So what we're looking at is maximum atomic spin moment and maximum gap near the Fermi level for 16 point defects in crystals that contain vanadium, all calculated with PBEsol in VASP 6.6.1.

```
crystal	crystal structure	defect	max. spin moment of an atom (μB)	max. gap near the Fermi level (eV)
TaVO5	P4/nmm	Ge-doped, cell of 28 atoms	0.071	2.069
VTl3Se4	I-43m	6.25% As	0.170	1.072
Sr3V2O8	R-3m	Ti-doped, cell of 26 atoms	0.208	3.284
VPO5	C2/m	V vacancy, cell of 27 atoms	0.211	1.461
V2Pb3O8	C2	Al-doped, cell of 26 atoms	0.322	2.406
Li3VO4	Pmn2_1	Cu interstitial, cell of 33 atoms	0.337	1.940
V3Ga3N8	Pm	H interstitial, cell of 29 atoms	0.436	0.734
NbVO5	Cc	N-doped, cell of 28 atoms	0.507	0.934
HfTi2VO8	P2	La-doped, cell of 48 atoms	0.855	1.680
LiV2O5	Pnma	Mo-doped, cell of 32 atoms	1.094	1.802
VO2	Pnma	F interstitial, cell of 25 atoms	1.099	1.344
VPbO3	P4mm	H-doped, cell of 30 atoms	1.623	1.295
Li2VO2	C2/m	V vacancy, cell of 29 atoms	2.326	0.306
Mg2VBr6	P-31m	5.56% Se	2.564	0.589
V2CrAuO7	C2	Cr interstitial, cell of 34 atoms	2.948	0.207
V2Mn2O7	C2/m	Mn vacancy, cell of 32 atoms	4.036	0.241
```

For maximum atomic spin moment, the two ends are the Mn vacancy in V2Mn2O7 at 4.036 μB and Ge-doped TaVO5 at 0.071 μB. A crystal with a larger maximum atomic spin moment here usually has a smaller maximum gap near the Fermi level, though it isn't a strict rule. If you compare Mo-doped LiV2O5 with VTl3Se4 with 6.25% As, it goes against the trend. Mo-doped LiV2O5 has the larger maximum atomic spin moment (1.094 μB against 0.170 μB), and still its maximum gap near the Fermi level (1.802 eV) is larger than that of VTl3Se4 with 6.25% As (1.072 eV). If you look at Ti-doped Sr3V2O8 and the V vacancy in VPO5, the maximum atomic spin moment is close, 0.208 μB versus 0.211 μB, but the maximum gap near the Fermi level is 3.284 eV versus 1.461 eV, which is a clear difference.